### Calculated maximum zone-centre phonon frequency without LO shift, mean nearest-neighbour distance and elastic constant C12 of crystals that contain rubidium

For this report, the maximum zone-centre phonon frequency without LO shift, mean nearest-neighbour distance and elastic constant C12 of 11 crystals that contain rubidium were calculated with PET-OMat-S using UPET, and the results are collected in the following table.

| crystal | structure | max. phonon at Γ, no LO shift (cm⁻¹) | mean nearest-neighbour distance (Å) | C12 (GPa) |
|---|---|---|---|---|
| RbYCr2O6 | P4/mmm | 606.2 | 2.0745 | 152.89 |
| Rb2HfCdTe4 | P-6m2 | 192.8 | 2.9945 | 27.20 |
| RbLi4La | P6/mmm | 286.0 | 3.3069 | 6.90 |
| RbTl6Au4 | P-6m2 | 87.9 | 3.0457 | 33.49 |
| RbVCuN2 | P-4m2 | 520.4 | 2.1872 | 72.91 |
| Rb2CuPbBr6 | Fm-3m | 159.9 | 2.8995 | 20.43 |
| RbGaCuN2 | P-4m2 | 450.0 | 2.2347 | 36.50 |
| CsRbCa2Cl6 | P4/mmm | 249.8 | 2.9439 | 10.11 |
| CsRbAu2 | P4/mmm | 80.1 | 3.6767 | 6.22 |
| RbK3Na4Se4 | P-43m | 172.0 | 3.1939 | 11.71 |
| Rb4PdPtC4 | P-3m1 | 1800.9 | 2.1894 | 17.40 |

- Of all the crystals in the table, Rb4PdPtC4 has the highest maximum zone-centre phonon frequency without LO shift at 1800.9 cm⁻¹, while CsRbAu2 has the lowest maximum zone-centre phonon frequency without LO shift at 80.1 cm⁻¹.
- The maximum zone-centre phonon frequency without LO shift and the mean nearest-neighbour distance appear to be inversely linked, since a higher maximum zone-centre phonon frequency without LO shift generally comes with a smaller mean nearest-neighbour distance in this set.
- Not all crystals fit this pattern, as the case of RbLi4La and Rb2CuPbBr6 shows: the maximum zone-centre phonon frequency without LO shift of RbLi4La is higher (286.0 cm⁻¹ against 159.9 cm⁻¹), while its mean nearest-neighbour distance is larger (3.3069 Å against 2.8995 Å).